Net spin moments per atom for crystals that contain manganese

For 8 crystals that contain manganese, net spin moments per atom were calculated with revPBE, using GPAW 26.7.0. All geometries come from an earlier relaxation with PBEsol. Unlike the other columns, mean atomic mass needs no calculation beyond the formula.

```
crystal	mean atomic mass (u)	net moment per atom (μB)
MnRuAs (P-62m)	77	1.33
Mn2FeNi4Pd (P-4m2)	63	1.47
Mg2Mn3AlSe8 (R-3m)	62	0.85
MnCoNi2 (Pmmm)	58	0.00
MnS (Cmc2_1)	43	0.00
Mn2ZnS4 (spinel)	43	0.57
Sc2MnS3 (Immm)	40	0.69
MnF2 (rutile)	31	0.00
```

The net spin moment per atom and the mean atomic mass tend to rise together: a larger net spin moment per atom mostly comes with a higher mean atomic mass. An exception: Sc2MnS3 has a larger net spin moment per atom than MnCoNi2 (0.69 μB against 0.00 μB), while its mean atomic mass is lower (40 u against 58 u).